### Distance to the site's neighbours and change in volume per atom across point defects in crystals that contain lanthanum

The table lists the distance to the site's neighbours and change in volume per atom of 6 point defects in crystals that contain lanthanum, calculated with LDA in GPAW.

```
crystal,crystal structure,defect,mean distance to neighbours (Å),change in volume (%)
NaLaMg4Bi4,P2/m,25% Te,3.083,-1.11
LaZr3Si4,Pm,"16.7% Nb, −0.75% biaxial strain in the (001) plane",2.736,-1.27
La3Si3Sb,P-6m2,"Sn-doped, cell of 28 atoms",2.613,-0.01
LaPd2Si2,I4/mmm,"25% Al, +1.5% biaxial strain in the (001) plane",2.530,1.04
LaRh3B,Pm-3m,25% Al,2.307,5.43
KLaTi2O6,P4/mmm,16.7% N,1.924,2.00
```

As a rule, though not without exception, the crystals with a larger change in volume per atom show a smaller distance to the site's neighbours. The tendency does not hold for NaLaMg4Bi4 with 25% Te compared with LaZr3Si4 with 16.7% Nb. Although the change in volume per atom of NaLaMg4Bi4 with 25% Te is larger, -1.11 % as opposed to -1.27 %, its distance to the site's neighbours of 3.083 Å is larger than the 2.736 Å of LaZr3Si4 with 16.7% Nb. In terms of distance to the site's neighbours, NaLaMg4Bi4 with 25% Te (3.083 Å) and KLaTi2O6 with 16.7% N (1.924 Å) mark the two ends of the range.